Substitution energy, distance to the site's neighbours and change in volume per atom of lanthanum-doped crystals, a worked exercise

The substitution energy, distance to the site's neighbours and change in volume per atom of 14 lanthanum-doped crystals appear in the table that follows. They come from calculations with MACE-MPA-0, carried out in MACE.

```
crystal    crystal structure                      defect  substitution energy (eV)  mean distance to neighbours (Å)  change in volume (%)
ZrHfO4                    Pc  La-doped, cell of 24 atoms                     2.069                            2.410                 5.175
ZrSiC2                  P3m1  La-doped, cell of 32 atoms                     2.021                            2.344                 2.660
YAl2             cubic Laves  La-doped, cell of 24 atoms                     0.227                            3.340                 1.552
YGa3              Cu3Au type  La-doped, cell of 32 atoms                     0.258                            3.094                 1.676
CaH2                    Pnma  La-doped, cell of 24 atoms                     0.272                            2.422                 2.777
YB6                    Pm-3m  La-doped, cell of 56 atoms                    −1.090                            3.039                 0.641
BaAu5                 P6/mmm  La-doped, cell of 36 atoms                     0.032                            3.553                −0.925
Ba2AlOsO6              Fm-3m  La-doped, cell of 30 atoms                    −2.131                            2.742                −1.253
YScCo4B4              P4/mmm  La-doped, cell of 40 atoms                     0.876                            2.935                 1.651
CaCeZr2O7               Imma  La-doped, cell of 44 atoms                     1.315                            2.457                 3.426
Th5Bi3              P6_3/mcm  La-doped, cell of 32 atoms                    −0.311                            3.348                 0.304
Sr2ZrTiO6               I4/m  La-doped, cell of 30 atoms                    −1.022                            2.835                −0.021
Hf3TiO8                I-42m  La-doped, cell of 24 atoms                     2.313                            2.455                 8.147
BaZrO3                I4/mcm  La-doped, cell of 30 atoms                     2.620                            2.360                 4.179
```

Of all the crystals listed, La-doped Hf3TiO8 has the largest change in volume per atom (8.147 %) and La-doped Ba2AlOsO6 the smallest (−1.253 %). Crystals with a higher substitution energy tend, on the whole, to have a larger change in volume per atom as well. Compare La-doped BaAu5 with La-doped YB6. The substitution energy of La-doped BaAu5 is higher (0.032 eV against −1.090 eV), while its change in volume per atom is smaller (−0.925 % against 0.641 %).